Band gaps of crystals of four elements

We have now calculated the band gaps for 21 crystals of four elements, using PBE+D3 in Quantum ESPRESSO, and the results are collected in the table. The crystal structures were relaxed beforehand with PBEsol. The mean atomic mass needs no calculation, since the formula fixes it.

| crystal | structure | mean atomic mass (u) | band gap (eV) |
|---|---|---|---|
| MgPb3Te2Se2 | P3m1 | 132.4 | 0.77 |
| MgCd3Te2Se2 | P3m1 | 96.8 | 0.42 |
| AlIn2Sb2As | P3m1 | 95.8 | 0.00 |
| In5SbAs3P | R3m | 95.2 | 0.00 |
| ZnCu2SiTe4 | I-4 | 91.4 | 0.44 |
| GaCuTeSe | Cc | 85.0 | 0.28 |
| AlGa2Sb2As | P3m1 | 80.8 | 0.22 |
| ZnCd2SeS2 | I-4m2 | 72.2 | 1.07 |
| Ga5InAs5N | P3m1 | 71.0 | 0.00 |
| GaInAsN | R3m | 68.4 | 0.00 |
| MgCd2SeS2 | P3m1 | 65.4 | 1.12 |
| BaSnSO2 | P4/mmm | 64.0 | 0.00 |
| AlB2Sb2As | P3m1 | 61.2 | 0.67 |
| AlCd2AgS4 | Pmn2_1 | 61.0 | 1.52 |
| La2GaInO6 | R-3 | 55.8 | 3.42 |
| K3Na3Cu6As4 | Cm | 54.2 | 0.73 |
| AlGaIn2N4 | Cm | 47.8 | 0.86 |
| AlBSbN | R3m | 43.4 | 0.00 |
| Na2Mg2GeSe | Pmm2 | 41.0 | 0.00 |
| Mg2GeSnN4 | Pc | 37.0 | 1.89 |
| Na2Mg2SeC | Pmm2 | 30.9 | 0.00 |

Knowing the band gap of a crystal in this table tells us little about its mean atomic mass. Keep in mind that PBE+D3 usually gives band gaps below the measured values.